**Calculated band gaps of crystals of two elements**

In this round I calculated band gaps for 13 crystals of two elements using ABINIT 10.8.3 with LDA, and I list the values here. Before these calculations, the structures had been relaxed with PBE+D3(BJ). The mean atomic mass in the table is not a calculated result. It follows directly from the formula of each crystal.

| crystal | structure | mean atomic mass (u) | band gap (eV) |
|---|---|---|---|
| TiS2 | CdI2 type | 37 | 0.00 |
| BiF5 | I4/m | 51 | 1.86 |
| GaS | R-3m | 51 | 1.27 |
| HfCl4 | P2/c | 64 | 3.79 |
| GaSe | R3m | 74 | 0.53 |
| NaI | Cmmm | 75 | 2.19 |
| HfS2 | Pa-3 | 81 | 0.33 |
| HfS2 | P6_3/mmc | 81 | 0.00 |
| TaS2 | P6_3/mmc | 82 | 0.00 |
| PtS2 | CdI2 type | 86 | 0.00 |
| WSe2 | P6_3/mmc | 114 | 0.81 |
| HgSe | NiAs type | 140 | 0.00 |
| PbI2 | P3m1 | 154 | 2.02 |

Among the crystals that contain sulfur, 6 in all, the band gap averages 0.27 eV, against 1.60 eV for the others. In this table, the band gap and the mean atomic mass show no clear connection.